# Films that contain silicon: work function and density of states near the Fermi level

The values below are calculated with vdW-DF2 in SIESTA and cover the work function and density of states near the Fermi level of 8 films that contain silicon. We use crystal structures that were previously relaxed with PBE.

```
crystal         crystal structure                     film  work function (eV)  DOS within 0.2 eV of the Fermi level (states/eV per atom)
LaIrSi3(100)                 I4mm                    4.3 Å               4.033                                                      0.635
NbSi2(0001)                     –  13 Å, Nb at the surface               4.047                                                      0.700
WSiGe(100)                   Cmmm                    9.3 Å               4.437                                                      0.548
TiNiSi2(100)               Pmn2_1                    3.8 Å               4.423                                                      0.613
Nb2MoSi6(0001)                  –  13 Å, Mo at the surface               4.449                                                      0.534
TaReSi4(110)                 C2/m                    9.0 Å               4.891                                                      0.420
HfNb2Si6(0001)                  –  13 Å, Hf at the surface               3.483                                                      0.572
TaNb2Si6(0001)                  –  13 Å, Ta at the surface               4.207                                                      0.684
```

In most cases, the crystal with the larger work function has the lower density of states near the Fermi level. The tendency does not hold for TaNb2Si6(0001) and HfNb2Si6(0001). With a work function of 4.207 eV, TaNb2Si6(0001) exceeds HfNb2Si6(0001) (3.483 eV) in this respect, but its density of states near the Fermi level of 0.684 states/eV per atom is higher than that of HfNb2Si6(0001), which is 0.572 states/eV per atom. With 0.700 states/eV per atom, NbSi2(0001) tops the table in density of states near the Fermi level, and TaReSi4(110) comes last with 0.420 states/eV per atom.